Listed below are 16 crystals of two elements together with their density and volume per atom. These values were obtained from calculations with r2SCAN performed in VASP 6.6.1. The mean atomic mass given in the table was not a result of the calculations but followed directly from the chemical formula.

| crystal | structure | density (g/cm³) | volume per atom (Å³) | mean atomic mass (u) |
|---|---|---|---|---|
| PtPb | NiAs type | 13.95 | 23.94 | 201.14 |
| Cs3Hg | Cu3Au type | 3.44 | 72.33 | 149.83 |
| PtGe | CsCl type | 14.12 | 15.74 | 133.86 |
| SnTe | CsCl type | 7.18 | 28.49 | 123.16 |
| PdMo | R-3m | 11.11 | 15.13 | 101.19 |
| SnSe | wurtzite | 4.77 | 34.44 | 98.84 |
| Sb2Se3 | Pnma | 5.51 | 28.97 | 96.09 |
| TbS | rock salt | 7.36 | 21.56 | 95.50 |
| CuI | CsCl type | 6.44 | 24.54 | 95.22 |
| TaSi2 | P6_422 | 9.10 | 14.42 | 79.04 |
| SnS | Pnma | 4.91 | 25.48 | 75.38 |
| MnS | R-3m | 4.19 | 17.25 | 43.50 |
| BAs | zinc blende | 5.19 | 13.71 | 42.87 |
| Ti2O | CdI2 type | 5.09 | 12.16 | 37.24 |
| Ti3C2 | P-6m2 | 4.12 | 13.51 | 33.52 |
| TiO | Pm-3m | 4.74 | 11.18 | 31.93 |

A tendency was apparent for the volume per atom to be larger in crystals whose mean atomic mass was higher. A comparison of PdMo and SnS gave a contrary result: PdMo had a higher mean atomic mass (101.19 u, against 75.38 u for SnS), but its volume per atom was smaller (15.13 Å³, against 25.48 Å³). Among these crystals, TiO had the smallest volume per atom (11.18 Å³) and Cs3Hg the largest (72.33 Å³). Among the crystals in the table, 3 contain titanium. Their mean volume per atom was 12.28 Å³, while that of the others was 25.85 Å³.